Formation energy and density in crystals that contain silver

We use the unnamed code to calculate, with r2SCAN, the formation energy and density of 18 crystals that contain silver. The table collects the results.

| crystal | formation energy (eV/atom) | density (g/cm³) |
|---|---|---|
| AgPd2Sn (P4/mmm) | −0.315 | 10.81 |
| Cs2InAgCl6 (Fm-3m) | −1.688 | 4.00 |
| Nb3AgPtW3 (Pmmm) | 0.108 | 14.11 |
| Al2GaAg3Se6 (C2) | −0.638 | 5.17 |
| CuAg3O2 (R-3m) | −0.259 | 7.00 |
| TaCuAg2Te4 (P-42m) | −0.297 | 6.52 |
| NbAgS3 (R3c) | −0.683 | 4.77 |
| In2Ag (I4/mcm) | −0.036 | 8.32 |
| CaInAgSe3 (Cm) | −1.000 | 4.54 |
| Zn2AlAgSeS3 (Cm) | −0.907 | 4.33 |
| AlCuAg (Imm2) | −0.091 | 7.67 |
| Cs2InAgBr6 (Fm-3m) | −1.486 | 4.74 |
| Cs2InAgF6 (Fm-3m) | −2.643 | 5.39 |
| AgRe2 (Cmmm) | 0.663 | 17.49 |
| Li2AgSb (F-43m) | −0.506 | 5.59 |
| Ga3Ag2 (P-3m1) | 0.120 | 7.55 |
| Al4Ag3 (Amm2) | 0.058 | 6.10 |
| YAg2B2C (I4/mmm) | −0.135 | 6.82 |

The density and the formation energy mostly go up together in this table. The tendency fails for AgPd2Sn against Al4Ag3: the density of AgPd2Sn is higher (10.81 g/cm³ versus 6.10 g/cm³), and still its formation energy is lower (−0.315 eV/atom versus 0.058 eV/atom). Likewise, Cs2InAgF6 has a higher density than Zn2AlAgSeS3 (5.39 g/cm³ against 4.33 g/cm³), and still its formation energy of −2.643 eV/atom is lower than the −0.907 eV/atom we compute for Zn2AlAgSeS3. We follow one element down its group in Cs2InAgF6 5.39 g/cm³, Cs2InAgCl6 4.00 g/cm³, Cs2InAgBr6 4.74 g/cm³. The density changes direction along the way.